## Density of states near the Fermi level, work function and surface energy in films with (001) faces that contain carbon

The table below lists the density of states near the Fermi level, work function and surface energy of 18 films with (001) faces that contain carbon. I calculated all values with PBE in Quantum ESPRESSO.

```json
[
  {"crystal": "Hf2TiCN2(001)", "crystal structure": "I4/mmm", "film": "13.7 Å", "DOS within 0.2 eV of the Fermi level (states/eV per atom)": 0.29, "work function (eV)": 2.40, "surface energy (J/m²)": 1.0},
  {"crystal": "Zr2HfCN2(001)", "crystal structure": "Immm", "film": "19.6 Å", "DOS within 0.2 eV of the Fermi level (states/eV per atom)": 0.31, "work function (eV)": 2.44, "surface energy (J/m²)": 2.3},
  {"crystal": "Zr3CN2(001)", "crystal structure": "Immm", "film": "9.9 Å", "DOS within 0.2 eV of the Fermi level (states/eV per atom)": 0.43, "work function (eV)": 2.59, "surface energy (J/m²)": 2.4},
  {"crystal": "Ti6CN5(001)", "crystal structure": "Cmmm", "film": "12.8 Å", "DOS within 0.2 eV of the Fermi level (states/eV per atom)": 0.38, "work function (eV)": 2.97, "surface energy (J/m²)": 1.1},
  {"crystal": "Zr2TiC3(001)", "crystal structure": "Immm", "film": "19.5 Å", "DOS within 0.2 eV of the Fermi level (states/eV per atom)": 0.26, "work function (eV)": 3.13, "surface energy (J/m²)": 3.2},
  {"crystal": "Nb5CN4(001)", "crystal structure": "I4/m", "film": "6.6 Å", "DOS within 0.2 eV of the Fermi level (states/eV per atom)": 0.64, "work function (eV)": 3.22, "surface energy (J/m²)": 1.4},
  {"crystal": "Hf2TaC3(001)", "crystal structure": "I4/mmm", "film": "20.6 Å", "DOS within 0.2 eV of the Fermi level (states/eV per atom)": 0.20, "work function (eV)": 3.41, "surface energy (J/m²)": 1.7},
  {"crystal": "ZrHf2C3(001)", "crystal structure": "Immm", "film": "9.9 Å", "DOS within 0.2 eV of the Fermi level (states/eV per atom)": 0.32, "work function (eV)": 3.53, "surface energy (J/m²)": 3.6},
  {"crystal": "Ti2C(001)", "crystal structure": "Fd-3m", "film": "4.3 Å", "DOS within 0.2 eV of the Fermi level (states/eV per atom)": 0.62, "work function (eV)": 3.76, "surface energy (J/m²)": 1.9},
  {"crystal": "Ta2NbC3(001)", "crystal structure": "I4/mmm", "film": "20.2 Å", "DOS within 0.2 eV of the Fermi level (states/eV per atom)": 0.31, "work function (eV)": 3.77, "surface energy (J/m²)": 1.4},
  {"crystal": "ZrC(001)", "crystal structure": "rock salt", "film": "7.1 Å", "DOS within 0.2 eV of the Fermi level (states/eV per atom)": 0.18, "work function (eV)": 3.82, "surface energy (J/m²)": 1.6},
  {"crystal": "TaNb2C3(001)", "crystal structure": "Immm", "film": "4.8 Å", "DOS within 0.2 eV of the Fermi level (states/eV per atom)": 0.64, "work function (eV)": 3.96, "surface energy (J/m²)": 3.1},
  {"crystal": "HfC(001)", "crystal structure": "rock salt", "film": "20.9 Å", "DOS within 0.2 eV of the Fermi level (states/eV per atom)": 0.11, "work function (eV)": 4.08, "surface energy (J/m²)": 1.7},
  {"crystal": "Mo2C(001)", "crystal structure": "Pbcn", "film": "5.2 Å", "DOS within 0.2 eV of the Fermi level (states/eV per atom)": 0.69, "work function (eV)": 4.15, "surface energy (J/m²)": 2.8},
  {"crystal": "HfTa2C3(001)", "crystal structure": "Immm", "film": "19.2 Å", "DOS within 0.2 eV of the Fermi level (states/eV per atom)": 0.28, "work function (eV)": 4.20, "surface energy (J/m²)": 3.6},
  {"crystal": "Ta2VC3(001)", "crystal structure": "Immm", "film": "4.7 Å", "DOS within 0.2 eV of the Fermi level (states/eV per atom)": 0.75, "work function (eV)": 4.21, "surface energy (J/m²)": 3.6},
  {"crystal": "VC(001)", "crystal structure": "rock salt", "film": "16.6 Å", "DOS within 0.2 eV of the Fermi level (states/eV per atom)": 0.57, "work function (eV)": 4.24, "surface energy (J/m²)": 1.2},
  {"crystal": "SiC(001)", "crystal structure": "rock salt", "film": "12.2 Å", "DOS within 0.2 eV of the Fermi level (states/eV per atom)": 0.24, "work function (eV)": 4.58, "surface energy (J/m²)": 1.3}
]
```

Of all the crystals in the table, Ta2VC3(001) has the highest density of states near the Fermi level, 0.75 states/eV per atom. The lowest density of states near the Fermi level, 0.11 states/eV per atom, belongs to HfC(001). I looked for a link between the density of states near the Fermi level and the surface energy in these crystals and did not find a clear one. If I separate the 6 crystals that contain hafnium from the others, their mean density of states near the Fermi level comes to 0.25 states/eV per atom, compared with 0.48 states/eV per atom.